## Results for crystals that contain titanium: volume per atom and formation energy

We calculated the volume per atom and formation energy of 13 crystals that contain titanium with MACE-MPA-0 as implemented in MACE, and the values are collected in the table.

| crystal | structure | volume per atom (Å³) | formation energy (eV/atom) |
|---|---|---|---|
| Zr2TiO6 | P-3m1 | 10.78 | -3.27 |
| Zr6TiGeO16 | C2 | 11.51 | -3.26 |
| ZrHf2TiO8 | Pm | 11.58 | -3.49 |
| HfTiO4 | P-42_1m | 11.68 | -3.42 |
| SrCaTi2O6 | I4mm | 12.25 | -3.27 |
| Zr2HfTiO8 | Cmm2 | 12.51 | -3.44 |
| Hf2TiPb3O9 | P4/mmm | 13.81 | -2.61 |
| Ba3ZrTi2O9 | P4/mmm | 13.92 | -3.26 |
| Ba3Hf2TiO9 | P4/mmm | 14.31 | -3.42 |
| Ti3TaSi8 | Pmm2 | 14.39 | -0.52 |
| TiSn2C3 | P3m1 | 14.56 | 0.96 |
| Ti2W | Cmcm | 16.17 | 0.12 |
| HfTi | C2 | 19.69 | 0.04 |

A tendency was seen for the volume per atom to be larger in crystals with a higher formation energy. Compared with Zr2HfTiO8, Zr6TiGeO16 had a higher formation energy (-3.26 eV/atom against -3.44 eV/atom) but a smaller volume per atom (11.51 Å³ against 12.51 Å³), contrary to the trend.